Lattice parameter c, lattice parameter b and density of states near the Fermi level results for crystals of space group Pm

For 10 crystals of space group Pm, the lattice parameter c, lattice parameter b and density of states near the Fermi level were calculated at the optB88-vdW level in SIESTA. The results are tabulated below.

```
crystal      c (Å)  b (Å)  DOS within 0.2 eV of the Fermi level (states/eV per atom)
Pt4SiGe3     6.187   3.72                                                       0.27
Pt3IrSi3Ge   6.124   3.65                                                       0.27
NiPt3Si3Ge   6.048   3.59                                                       0.30
Si4GeSnC2    6.394   3.51                                                       0.17
Pd3IrSi3Ge   6.258   3.50                                                       0.25
NiIr3Si3Ge   6.184   3.46                                                       0.29
Zn2CdCuO4    5.544   3.44                                                       0.23
Ni3IrSi3Ge   5.932   3.41                                                       0.29
Ni3Pd2PtSi3  6.360   3.39                                                       0.25
NiRu3Si3Ge   6.350   3.05                                                       0.44
```

The density of states near the Fermi level ranged from 0.17 states/eV per atom for Si4GeSnC2 to 0.44 states/eV per atom for NiRu3Si3Ge. The density of states near the Fermi level did not follow the lattice parameter c in any evident way.